On the effective electron mass, mean nearest-neighbour distance and band gap of crystals that contain zinc

This table holds calculated effective electron mass, mean nearest-neighbour distance and band gap for 10 crystals that contain zinc, obtained with r2SCAN in the unnamed plane-wave code.

```
crystal             electron mass (mₑ)  mean nearest-neighbour distance (Å)  band gap (eV)
Zn3BeSeS3 (R3m)                   0.26                                 2.23            2.9
Zn4SiGe3O12 (R3)                  0.28                                 1.87            2.9
Mg2ZnCdSe4 (I-42m)                0.17                                 2.51            2.2
MgZn4S4O (Imm2)                   0.23                                 2.19            2.2
Zn3CdSeS3 (P3m1)                  0.17                                 2.38            1.9
Mg2ZnCdTe4 (P3m1)                 0.15                                 2.75            1.7
Zn3Te2Se (Imm2)                   0.12                                 2.52            1.6
Zn3Be2Te3Se2 (R3m)                0.17                                 2.41            1.4
HfZnCu2Se4 (I-4)                  0.54                                 2.44            1.3
ZnCd2Te3 (Imm2)                   0.10                                 2.71            1.3
```

Of all entries, the mean nearest-neighbour distance was largest for Mg2ZnCdTe4 (2.75 Å) and smallest for Zn4SiGe3O12 (1.87 Å). Where the mean nearest-neighbour distance was larger, the effective electron mass was usually smaller. A counterexample was HfZnCu2Se4 compared with MgZn4S4O. Its mean nearest-neighbour distance of 2.44 Å exceeded the 2.19 Å of MgZn4S4O, but its effective electron mass of 0.54 mₑ was larger than the 0.23 mₑ of MgZn4S4O. A close match in mean nearest-neighbour distance between Zn3Be2Te3Se2 and HfZnCu2Se4, 2.41 Å and 2.44 Å, did not carry over to the effective electron mass, which was 0.17 mₑ and 0.54 mₑ.